Band gap and ionisation energy for a set of films with (100) faces that contain selenium

The band gap and ionisation energy in the following table were computed in VASP with r2SCAN, for 13 films with (100) faces that contain selenium. Before these calculations, the structures had been relaxed with PBEsol.

```
crystal	crystal structure	film	band gap (eV)	ionisation energy (eV)
BaSeO3(100)	P2_1/m	8.9 Å	4.4	5.205
Mg3TeSeS(100)	Imm2	6.4 Å	2.7	5.662
Y3P3Se2O10(100)	–	10 Å, Se at the surface	2.3	4.798
ZnCd4Se2S3(100)	Imm2	8.2 Å	2.1	6.171
Pb2SeS(100)	P4/nmm	4.3 Å	1.9	4.991
MgCd4Te3Se2(100)	I-4m2	9.0 Å	1.9	5.610
ZnHgSe2(100)	–	11 Å, Se at the surface	1.2	5.706
Sn2SeS(100)	Pmn2_1	8.2 Å	1.2	5.259
TeSe5(100)	C2	10.5 Å	1.0	5.933
CdCu2GeSe4(100)	I-42m	14.3 Å	0.9	5.819
PdSeS(100)	Pca2_1	5.8 Å	0.9	5.519
Pb4TeSe3(100)	C2/m	21.4 Å	0.8	5.274
Sc2GeTe3Se(100)	Imm2	8.6 Å	0.6	4.652
```

ZnCd4Se2S3(100) has the highest ionisation energy in the table, 6.171 eV, and Sc2GeTe3Se(100) the lowest, 4.652 eV. In this table, the band gap and the ionisation energy are not related in any clear way. For the 3 crystals that contain cadmium, the average ionisation energy is 5.867 eV. For all the others it is 5.300 eV.